We calculate the net spin moment per atom and mean nearest-neighbour distance of 10 crystals that contain vanadium with PBEsol in VASP, and the table below gives the results. We add the mean atomic mass from the formula. It is not a result of the calculations.

\begin{tabular}{lrrr}
\hline
crystal & net moment per atom (μB) & mean atomic mass (u) & mean nearest-neighbour distance (Å) \\
\hline
Sr3V2Br2O5 (I4/mmm) & 0.33 & 50.4 & 2.30 \\
VPt3 (I4/mmm) & 0.12 & 159.0 & 2.71 \\
VCo (CsCl type) & 0.91 & 54.9 & 2.47 \\
TiVMnFeO6 (R3) & 0.80 & 30.6 & 1.91 \\
Ca2VGeO6 (P4/mmm) & 0.08 & 30.0 & 2.02 \\
Sr2VSnS6 (P-3m1) & 0.10 & 53.7 & 2.58 \\
Zr3V3C4 (P3m1) & 0.20 & 47.5 & 2.12 \\
VAl4HgSe8 (F-43m) & 0.21 & 70.8 & 2.53 \\
YVO3 (Imma) & 0.40 & 37.6 & 2.02 \\
NbVO4 (I-4m2) & 0.30 & 34.6 & 1.97 \\
\hline
\end{tabular}

The mean atomic mass tends to rise with the mean nearest-neighbour distance: where the mean nearest-neighbour distance is larger, the mean atomic mass is mostly higher too. Ca2VGeO6 and NbVO4 go against this tendency: Ca2VGeO6 has the larger mean nearest-neighbour distance (2.02 Å against 1.97 Å), yet its mean atomic mass is lower, 30.0 u against 34.6 u. VPt3 has the largest mean nearest-neighbour distance in the table, 2.71 Å, and TiVMnFeO6 has the smallest mean nearest-neighbour distance, 1.91 Å.